### Surface energy and minimum direct gap of films that contain magnesium

The surface energy and minimum direct gap of 14 films that contain magnesium were calculated with LDA. The program was VASP 6.6.1. The results are in the table.

\begin{tabular}{lrrrr}
\hline
crystal & crystal structure & film & surface energy (J/m²) & minimum direct gap (eV) \\
\hline
Mg4SiGe(101) & P4/mmm & 7.2 Å & 0.70 & 0.7 \\
MgSiAs2(110) & I-42d & 10.5 Å & 0.80 & 0.9 \\
Mg2ZnCdO4(11-20) & P3m1 & 8.2 Å & 1.24 & 1.6 \\
MgSnTeS(11-20) & R3m & 6.1 Å & 0.46 & 1.6 \\
Mg3ZnS4(110) & P4/mmm & 10.2 Å & 0.52 & 1.7 \\
MgGaInO4(11-20) & R3m & 6.6 Å & 1.40 & 1.9 \\
MgSnO3(11-20) & R-3 & 5.2 Å & 1.63 & 2.1 \\
MgSe(001) & rock salt & 10.9 Å & 0.46 & 2.3 \\
Mg3ZnO4(11-20) & P3m1 & 4.8 Å & 1.52 & 2.3 \\
MgSnSeS(11-20) & R3m & 3.9 Å & 0.33 & 2.4 \\
MgZn2S3(010) & Cm & 11.5 Å & 0.67 & 2.5 \\
MgTi2O5(001) & Cmcm & 9.9 Å & 1.55 & 2.6 \\
Mg2SeS(11-20) & R3m & 18.2 Å & 0.62 & 2.8 \\
MgSiO3(10-11) & R-3 & 15.6 Å & 2.09 & 3.5 \\
\hline
\end{tabular}

The surface energy and the minimum direct gap show no clear relation in this table. The minimum direct gap ranges from 0.7 eV for Mg4SiGe(101) to 3.5 eV for MgSiO3(10-11).